**Table of density of states near the Fermi level and maximum atomic spin moment: crystals of three elements**

The following 12 crystals of three elements were calculated with PBE in CP2K 2026.2, and the table reports their density of states near the Fermi level and maximum atomic spin moment. Of the quantities listed, the mean atomic mass is the one determined by the formula and not by the calculations.

| crystal | mean atomic mass (u) | DOS within 0.2 eV of the Fermi level (states/eV per atom) | max. spin moment of an atom (μB) |
|---|---|---|---|
| LaOs3Pb2 (P6/mmm) | 187 | 1.245 | 0.26 |
| HfRuN2 (P4/mmm) | 77 | 0.674 | 0.47 |
| Co2SiGe (P2_1/m) | 55 | 0.471 | 0.52 |
| TiTaO4 (Cmmm) | 49 | 0.506 | 0.66 |
| TiIrO3 (R3c) | 58 | 0.606 | 0.69 |
| Co2CuRu (P-6m2) | 71 | 0.952 | 1.34 |
| FeBC (P6_3mc) | 26 | 0.323 | 2.66 |
| CdCo2O3 (I-4m2) | 46 | 0.490 | 2.66 |
| Fe2CoPt (R3m) | 91 | 0.775 | 2.90 |
| FeRu2Sn (Heusler) | 94 | 0.565 | 3.32 |
| Mn4FeNi5 (P4/mmm) | 57 | 0.653 | 3.74 |
| MnCdO2 (P4/mmm) | 50 | 0.106 | 4.85 |

There is a general tendency for the density of states near the Fermi level to increase along with the mean atomic mass, with some departures from it. FeRu2Sn and Co2CuRu run counter to this tendency. FeRu2Sn has the higher mean atomic mass of the two, 94 u against 71 u, but a lower density of states near the Fermi level, 0.565 states/eV per atom against 0.952 states/eV per atom.